# Crystals that contain chromium: volume per atom, degree of spin polarisation near the Fermi level and net spin moment per atom

Calculations with PBEsol in VASP gave the volume per atom, degree of spin polarisation near the Fermi level and net spin moment per atom of 14 crystals that contain chromium. The table below shows the results.

```
crystal     structure  volume per atom (Å³)  degree of spin polarisation (%)  net moment per atom (μB)
Sr2CrCuO4      P4/mmm                13.222                             66.1                      0.46
HfCr3N4         Pm-3m                 9.536                             45.5                      1.01
CrCoTe2         P-3m1                19.130                              8.0                      1.18
TaCrC2           R-3m                 9.768                             31.9                      0.40
Nb2Cr2C3       I4/mmm                10.753                             25.2                      0.15
Sr2HfCrO6      P4/mmm                12.438                            100.0                      0.20
CrFeSi2          P2_1                11.246                              4.6                      0.16
Zn2CrAu        P4/mmm                14.610                             14.5                      0.84
HfCrC2         P4/mmm                10.506                             51.4                      0.38
Rb2CrF6         Fm-3m                16.872                            100.0                      0.22
Cr3Fe3Sn2        Amm2                13.483                             11.1                      0.87
HfCrAlN3         I4mm                 9.622                             40.1                      0.40
Nb2CrN3        I4/mmm                 9.941                              9.5                      0.42
Hf2Ti2CrN5       I4mm                10.133                             12.9                      0.23
```

- The volume per atom of CrCoTe2 is 19.130 Å³. This is the largest value in the table. The volume per atom of HfCr3N4 is the smallest, at 9.536 Å³.
- The volume per atom does not follow the net spin moment per atom in any clear way here.
- The mean volume per atom is 9.808 Å³ for the 4 crystals that contain nitrogen. It is 13.203 Å³ for the rest.